For 13 crystals that contain aluminium, the band gaps were computed with PBE0@PBE. The program used was GPAW. The table summarises the results. Before these calculations were made, the structures were relaxed with PBEsol. We should point out that the mean atomic mass is simply obtained from the formula and was not calculated.

| crystal | band gap (eV) | mean atomic mass (u) |
|---|---|---|
| AlGaSbAs (R3m) | 1.6 | 73 |
| Al8Sb4AsP3 (R3m) | 1.7 | 54 |
| AlGa2InS6 (Cm) | 2.7 | 47 |
| Al3Ga2InP6 (Pm) | 2.9 | 43 |
| Al2Ga2InN5 (R3m) | 3.4 | 38 |
| Al3GaS6 (R3) | 3.5 | 34 |
| AlGa2N3 (Cm) | 4.5 | 35 |
| YAl2InO6 (R32) | 4.7 | 35 |
| AlInO3 (R32) | 4.9 | 38 |
| GaAlN2 (Cm) | 5.0 | 31 |
| GaAl3N4 (P3m1) | 5.3 | 26 |
| GaAl3N4 (Pmn2_1) | 5.4 | 26 |
| Al5GaN6 (P3m1) | 5.5 | 24 |

The table suggests an inverse connection between mean atomic mass and band gap. Crystals with a higher mean atomic mass usually show a smaller band gap. The trend does not hold for AlInO3 and Al3GaS6. Although the mean atomic mass of AlInO3 is higher (38 u compared with 34 u), its band gap of 4.9 eV is larger than the 3.5 eV of Al3GaS6.